### Table of defect formation energy and density of states near the Fermi level for manganese vacancies

Calculations with PBEsol in VASP 6.6.1 give the defect formation energy and density of states near the Fermi level of the 21 manganese vacancies shown in the table.

| crystal | crystal structure | defect | defect formation energy (eV) | DOS within 0.4 eV of the Fermi level (states/eV per atom) |
|---|---|---|---|---|
| Mn3Te2Se | P-3m1 | Mn vacancy (next to 3 Se and 3 Te), cell of 23 atoms | -0.9 | 0.674 |
| Mn2SO | R-3m | Mn vacancy, cell of 27 atoms | -0.9 | 0.545 |
| MnNi2Si | Heusler | Mn vacancy, cell of 31 atoms | 0.4 | 0.680 |
| SrMn2As2 | P-3m1 | Mn vacancy, cell of 29 atoms | 0.6 | 0.768 |
| MnNiSb | half-Heusler | Mn vacancy, cell of 23 atoms | 0.6 | 0.385 |
| MnPtSb | half-Heusler | Mn vacancy, cell of 23 atoms | 0.8 | 0.398 |
| MnAu | CsCl type | Mn vacancy, cell of 31 atoms | 0.8 | 0.597 |
| MnCoSb6 | C2/m | Mn vacancy, cell of 31 atoms | 1.1 | 0.493 |
| BaMn2As2 | I4/mmm | Mn vacancy, cell of 24 atoms | 1.2 | 0.464 |
| MnPd | P4/mmm | Mn vacancy, cell of 31 atoms | 1.3 | 0.587 |
| CaMnSi | P4/nmm | Mn vacancy, cell of 23 atoms | 1.4 | 0.751 |
| MnBe2Co | Heusler | Mn vacancy, cell of 31 atoms | 1.4 | 0.527 |
| Mn3Ge | Cu3Au type | Mn vacancy, cell of 31 atoms | 1.6 | 1.134 |
| MnCo4Ni3 | P-4m2 | Mn vacancy, cell of 31 atoms | 2.0 | 1.281 |
| MnAl2Mo3 | P4mm | Mn vacancy, cell of 23 atoms | 2.3 | 0.774 |
| MnFe3 | P4/mmm | Mn vacancy, cell of 31 atoms | 2.3 | 1.268 |
| ZrMn2 | cubic Laves | Mn vacancy, cell of 23 atoms | 2.5 | 1.321 |
| MnCoB2 | I-4m2 | Mn vacancy, cell of 31 atoms | 2.7 | 0.685 |
| MnInO3 | P6_3/mmc | Mn vacancy, cell of 29 atoms | 3.0 | 0.122 |
| VMnO4 | Cmmm | Mn vacancy, cell of 23 atoms | 4.8 | 0.224 |
| MnCrO4 | Cmmm | Mn vacancy, cell of 23 atoms | 6.3 | 0.400 |

The table shows no clear relation between density of states near the Fermi level and defect formation energy. For the 4 crystals that contain oxygen, the mean density of states near the Fermi level is 0.323 states/eV per atom, against 0.752 states/eV per atom for the others. The density of states near the Fermi level of the Mn vacancy in MnPtSb (0.398 states/eV per atom) is close to that of the Mn vacancy in MnCrO4 (0.400 states/eV per atom), while the defect formation energy is 0.8 eV and 6.3 eV respectively. The highest density of states near the Fermi level, 1.321 states/eV per atom, belongs to the Mn vacancy in ZrMn2, the lowest, 0.122 states/eV per atom, to the Mn vacancy in MnInO3. All defects are neutral. Their energies are given for atoms exchanged with the pure elements.